Listed here are 19 films that contain arsenic with their electron affinity, minimum direct gap and surface energy. All values were calculated with r2SCAN in VASP 6.6.1.

\begin{tabular}{lrrrrr}
\hline
crystal & crystal structure & film & electron affinity (eV) & minimum direct gap (eV) & surface energy (J/m²) \\
\hline
SrCuAs(11-20) & P6\_3/mmc & 6.3 Å & 3.4 & 0.457 & 1.004 \\
Al2B3As5(100) & C2 & 12.4 Å & 3.7 & 1.085 & 1.558 \\
Al4SbAs2P(11-20) & P3m1 & 8.2 Å & 3.8 & 1.640 & 0.652 \\
Ga2InAs3(010) & Cmc2\_1 & 7.1 Å & 3.8 & 1.377 & 0.555 \\
AlInAs2(11-20) & P3m1 & 16.6 Å & 3.8 & 1.381 & 0.578 \\
AlIn2As2P(010) & Imm2 & 18.7 Å & 3.9 & 1.314 & 0.611 \\
Y4ScAs5(100) & I4/m & 9.0 Å & 3.9 & 0.592 & 1.021 \\
Ga6As5P(010) & Cm & 11.9 Å & 4.0 & 1.566 & 0.728 \\
In2SbAs(110) & I-42d & 11.2 Å & 4.0 & 0.903 & 0.508 \\
AlGaSbAs(11-20) & R3m & 8.3 Å & 4.0 & 1.390 & 0.633 \\
GaAlAs2(100) & Pmn2\_1 & 8.1 Å & 4.0 & 1.466 & 0.783 \\
Al3Sb2As(010) & Imm2 & 19.1 Å & 4.2 & 1.357 & 0.655 \\
CdPbAsP(010) & Cc & 4.3 Å & 4.3 & 1.293 & 0.454 \\
Al2AsP(100) & Pmn2\_1 & 5.9 Å & 4.4 & 1.692 & 0.914 \\
Ga5AsP3N(100) & Imm2 & 7.5 Å & 4.4 & 0.762 & 0.801 \\
ZnSnAs2(110) & I-42d & 8.3 Å & 4.4 & 1.049 & 0.665 \\
BeSnAs2(110) & I-42d & 15.8 Å & 4.5 & 0.955 & 0.848 \\
TaAsO(010) & P2\_1/c & 5.6 Å & 4.6 & 0.616 & 0.544 \\
B3SbAs2(010) & Imm2 & 10.5 Å & 4.7 & 1.436 & 1.616 \\
\hline
\end{tabular}

The surface energy and the electron affinity show no clear relation in this table.